**Lattice parameter c and volume per atom of crystals of space group P-42m**

The values of lattice parameter c and volume per atom below were calculated, not measured. They cover 10 crystals of space group P-42m and were obtained with PET-OMAD-S+D3(BJ) in UPET 0.3.1.

```
crystal     c (Å)  volume per atom (Å³)
Al4SbAs2P  5.6895                23.012
AlGaB2P4   5.1471                15.180
AlGa2BP4   5.1254                17.300
Y2GaInN4   4.8358                15.195
Sc2GaInN4  4.7215                13.490
ScAl2InN4  4.6999                12.273
YAl2GaN4   4.6457                12.164
YScAl2N4   4.6108                12.786
ScAl2GaN4  4.5290                11.384
ScAl2BN4   4.2137                 9.893
```

For the volume per atom, ScAl2BN4 marks the low end of the table and Al4SbAs2P the high end. On the whole, the volume per atom follows the lattice parameter c upward. The tendency does not hold for AlGaB2P4 and AlGa2BP4. AlGaB2P4 has a larger lattice parameter c (5.1471 Å vs. 5.1254 Å). Its volume per atom is nonetheless smaller (15.180 Å³ vs. 17.300 Å³). The mean volume per atom is 18.497 Å³ among the 3 crystals that contain phosphorus. It is 12.455 Å³ among the others.

Whether all of these crystals can be made is not shown by the calculations. Some exist only on paper.